# Density, volume per atom and density of states near the Fermi level of crystals of four elements

Below are the density, volume per atom and density of states near the Fermi level of 13 crystals of four elements. None of these numbers are measured. They come from PBE+D3(BJ) calculations done in VASP. The mean atomic mass column comes from the chemical formula alone, not from the calculations. Keep in mind that these results say nothing about whether each crystal can be made. Some of them exist only on paper.

| crystal | structure | density (g/cm³) | volume per atom (Å³) | DOS within 0.2 eV of the Fermi level (states/eV per atom) | mean atomic mass (u) |
|---|---|---|---|---|---|
| HfTiSe3S | P3m1 | 6.3 | 21.8 | 0.2 | 82.6 |
| ZrTiP2Cl2 | Pmm2 | 3.5 | 21.4 | 0.2 | 45.3 |
| InB3SbN3 | Pmm2 | 3.3 | 19.5 | 0.2 | 38.9 |
| AlCuSeO | R3m | 5.2 | 14.8 | 0.2 | 46.4 |
| Hf2TaSeS5 | Cm | 6.9 | 20.8 | 0.3 | 86.4 |
| AlAgSeO | R3m | 5.7 | 16.7 | 0.3 | 57.5 |
| CdSnSbI | Pmmn | 6.6 | 30.0 | 0.4 | 119.9 |
| TaWSe3S | P3m1 | 8.8 | 19.9 | 0.4 | 105.6 |
| ZrTiPTe2 | R3m | 6.4 | 22.1 | 0.4 | 85.1 |
| AlAsPN | P-6m2 | 3.8 | 16.2 | 0.6 | 36.7 |
| TaNbSe2S2 | Cm | 6.9 | 19.9 | 0.7 | 82.7 |
| HfReTe2S2 | P3m1 | 8.4 | 22.5 | 0.8 | 114.0 |
| NbWTe2Se2 | P-6m2 | 8.5 | 22.5 | 0.8 | 115.0 |

If you compare mean atomic masses and volumes per atom, the crystals with the higher mean atomic masses mostly also have the larger volumes per atom. TaWSe3S and HfTiSe3S are a case where the trend breaks. Although TaWSe3S has the higher mean atomic mass, at 105.6 u versus 82.6 u, its volume per atom is smaller, at 19.9 Å³ versus 21.8 Å³. TaNbSe2S2 and ZrTiP2Cl2 are another exception: TaNbSe2S2 has the higher mean atomic mass of the two (82.7 u against 45.3 u), yet its volume per atom is smaller, at 19.9 Å³ compared with 21.4 Å³ for ZrTiP2Cl2. The largest volume per atom in the table belongs to CdSnSbI (30.0 Å³), and the smallest to AlCuSeO (14.8 Å³). The 3 crystals that contain aluminium have a mean volume per atom of 15.9 Å³, while the rest average 22.0 Å³.